Here are 7 crystals of three elements. For each one we give the minimum optical phonon frequency, maximum zone-centre phonon frequency without LO shift, minimum direct gap and volume per atom, calculated with LDA in SIESTA 5.4.2.

| crystal | min. optical phonon at Γ (cm⁻¹) | max. phonon at Γ, no LO shift (cm⁻¹) | minimum direct gap (eV) | volume per atom (Å³) |
|---|---|---|---|---|
| GaBN2 (P3m1) | 266 | 1078 | 3.6 | 8.431 |
| YAlO3 (R32) | 121 | 719 | 4.2 | 11.065 |
| CrMoS4 (P-6m2) | 43 | 507 | 0.7 | 15.933 |
| NaTaSe3 (R3c) | 37 | 287 | 0.6 | 23.157 |
| TaAu3S4 (P-43m) | 29 | 377 | 1.4 | 24.709 |
| Tl4SnS4 (P-43m) | 23 | 325 | 1.0 | 27.503 |
| Y2Mg3As4 (P-43m) | 65 | 322 | 1.6 | 27.873 |

Of all crystals here, Y2Mg3As4 has the largest volume per atom: 27.873 Å³. GaBN2 has the smallest volume per atom: 8.431 Å³. Compare the maximum zone-centre phonon frequency without LO shift with the volume per atom. On the whole, a higher maximum zone-centre phonon frequency without LO shift comes with a smaller volume per atom. Tl4SnS4 and NaTaSe3 break the pattern. Tl4SnS4 has the higher maximum zone-centre phonon frequency without LO shift, at 325 cm⁻¹ against 287 cm⁻¹. Its volume per atom, 27.503 Å³, is larger than the 23.157 Å³ of NaTaSe3.